# Elastic constant C11 and mean nearest-neighbour distance for a set of crystals that contain vanadium

The elastic constant C11 and mean nearest-neighbour distance of 9 crystals that contain vanadium were computed with PET-MAD-S 1.6 in UPET 0.3.1. The table collects the results.

```json
[
  {"crystal": "Ta2VN3 (R32)", "C11 (GPa)": 609.79, "mean nearest-neighbour distance (Å)": 2.170},
  {"crystal": "Nb4VC2N3 (P-6m2)", "C11 (GPa)": 485.63, "mean nearest-neighbour distance (Å)": 2.199},
  {"crystal": "Ti2V2WC5 (R3m)", "C11 (GPa)": 470.44, "mean nearest-neighbour distance (Å)": 2.124},
  {"crystal": "Ta5VN6 (P-6)", "C11 (GPa)": 468.81, "mean nearest-neighbour distance (Å)": 2.065},
  {"crystal": "V6CN2 (P312)", "C11 (GPa)": 411.99, "mean nearest-neighbour distance (Å)": 1.987},
  {"crystal": "V2W (cubic Laves)", "C11 (GPa)": 327.91, "mean nearest-neighbour distance (Å)": 2.598},
  {"crystal": "Ba2VGaO6 (Fm-3m)", "C11 (GPa)": 265.22, "mean nearest-neighbour distance (Å)": 2.098},
  {"crystal": "Na2TaVO6 (R3)", "C11 (GPa)": 223.33, "mean nearest-neighbour distance (Å)": 1.914},
  {"crystal": "Ta3VO10 (P-4)", "C11 (GPa)": 139.03, "mean nearest-neighbour distance (Å)": 1.792}
]
```

- The mean nearest-neighbour distance is largest for V2W and smallest for Ta3VO10.
- In general, a larger mean nearest-neighbour distance goes with a higher elastic constant C11, with some exceptions.
- Compare V2W and Ti2V2WC5. The mean nearest-neighbour distance is 2.598 Å for V2W and 2.124 Å for Ti2V2WC5. The elastic constant C11 of V2W, 327.91 GPa, is nevertheless lower than that of Ti2V2WC5, 470.44 GPa.
- A second deviation occurs for Ba2VGaO6 and V6CN2. Although the mean nearest-neighbour distance of Ba2VGaO6 is larger (2.098 Å against 1.987 Å), its elastic constant C11 is lower (265.22 GPa against 411.99 GPa).
- Although Ti2V2WC5 and Ba2VGaO6 have similar mean nearest-neighbour distances, 2.124 Å and 2.098 Å, their elastic constants C11 of 470.44 GPa and 265.22 GPa are clearly different.